Listed below are the calculated density of states near the Fermi level, maximum atomic spin moment and work function of 9 films that contain manganese. All values come from AM05 calculations carried out in SIESTA. The crystal structures had been relaxed with PBEsol before these calculations.

| crystal | crystal structure | film | DOS within 0.2 eV of the Fermi level (states/eV per atom) | max. spin moment of an atom (μB) | work function (eV) |
|---|---|---|---|---|---|
| NbMnO4(100) | I-4m2 | 5.8 Å | 0.14 | 3.968 | 5.6 |
| MnCo2Ni2Pt2W(110) | – | 8 Å, W at the surface | 1.23 | 2.539 | 4.9 |
| MnFeCo2Ni2Pt2(110) | – | 8 Å, Fe at the surface | 1.06 | 3.053 | 4.9 |
| MnFeTe2(10-10) | P-3m1 | 10.6 Å | 0.84 | 3.634 | 4.5 |
| MnInNi2(110) | Heusler | 6.3 Å | 0.67 | 3.901 | 4.3 |
| RbMnTe2(100) | I-4m2 | 4.3 Å | 0.30 | 4.109 | 4.2 |
| Nb2MnCrP2(100) | Pmn2_1 | 7.0 Å | 0.91 | 2.997 | 3.8 |
| Mn2AsP(010) | Pmc2_1 | 5.9 Å | 0.85 | 2.874 | 3.4 |
| LaMnSi(100) | P4/nmm | 10.0 Å | 0.81 | 2.001 | 2.4 |

- On the whole, a higher density of states near the Fermi level goes together with a smaller maximum atomic spin moment in this table.
- An exception is found in MnFeCo2Ni2Pt2(110) and LaMnSi(100): although the density of states near the Fermi level of MnFeCo2Ni2Pt2(110) is higher (1.06 states/eV per atom against 0.81 states/eV per atom), its maximum atomic spin moment is larger than that of LaMnSi(100) (3.053 μB against 2.001 μB).
- Among these crystals, the maximum atomic spin moment of RbMnTe2(100) is the largest, at 4.109 μB. That of LaMnSi(100) is the smallest, at 2.001 μB.